### Calculated elastic constant C12, electronic permittivity and static permittivity for crystals that contain lithium

This data set contains 7 crystals that contain lithium. For each, VASP 6.6.1 with PBE provides the calculated elastic constant C12, electronic permittivity and static permittivity.

\begin{tabular}{lrrrr}
\hline
crystal & structure & C12 (GPa) & electronic relative permittivity & static relative permittivity \\
\hline
Li3P & P6/mmm & 11.4 & 5.157 & 8.04 \\
Li2Te & antifluorite & 15.8 & 4.990 & 8.64 \\
Li3P & P6\_3/mmc & 22.5 & 6.886 & 11.80 \\
LiAgF2 & P3m1 & 28.3 & 3.065 & 9.33 \\
LiTa2AgO6 & R3 & 54.2 & 5.713 & 61.39 \\
LiNbO3 & R3c & 58.0 & 5.270 & 36.93 \\
LiTiSnSbO6 & R3 & 111.6 & 6.712 & 74.33 \\
\hline
\end{tabular}

The static permittivity and the elastic constant C12 tend to rise together: a higher static permittivity usually comes with a higher elastic constant C12. Compare Li3P (P6_3/mmc) with LiAgF2: Li3P (P6_3/mmc) has a higher static permittivity (11.80 against 9.33), and still its elastic constant C12 is lower (22.5 GPa against 28.3 GPa).

The table's highest elastic constant C12 belongs to LiTiSnSbO6 (111.6 GPa), its lowest to Li3P (P6/mmm) (11.4 GPa). The 3 crystals that contain oxygen have a mean elastic constant C12 of 74.6 GPa. The others average 19.5 GPa.